Table: elastic constant C33, mean nearest-neighbour distance and Young's modulus of crystals that contain thallium

I've put the elastic constant C33, mean nearest-neighbour distance and Young's modulus of 9 crystals that contain thallium into the table below. The figures come from LDA calculations run in CP2K.

| crystal | C33 (GPa) | mean nearest-neighbour distance (Å) | Young's modulus (GPa) |
|---|---|---|---|
| TlAgSe2 (I-42d) | 66 | 2.597 | 38 |
| Tl2Te5 (I4/m) | 49 | 2.914 | 36 |
| InTlTe3 (R3m) | 69 | 2.977 | 31 |
| GaTlGe2Te2 (R3m) | 49 | 2.575 | 51 |
| InTlS2 (P6_3/mmc) | 93 | 2.744 | 71 |
| Al2TlP3 (I-4m2) | 110 | 2.391 | 103 |
| KTlBr2 (P-3m1) | 37 | 3.212 | 21 |
| TlBiS2 (P6_3/mmc) | 77 | 2.885 | 62 |
| GaTlTeSe (R3m) | 40 | 2.641 | 44 |

Of all the crystals here, Al2TlP3 has the highest Young's modulus (103 GPa) and KTlBr2 the lowest (21 GPa). In most cases a higher Young's modulus goes with a smaller mean nearest-neighbour distance, although there are exceptions. TlBiS2 goes against this: its Young's modulus is higher than that of TlAgSe2 (62 GPa against 38 GPa), yet its mean nearest-neighbour distance is larger (2.885 Å against 2.597 Å).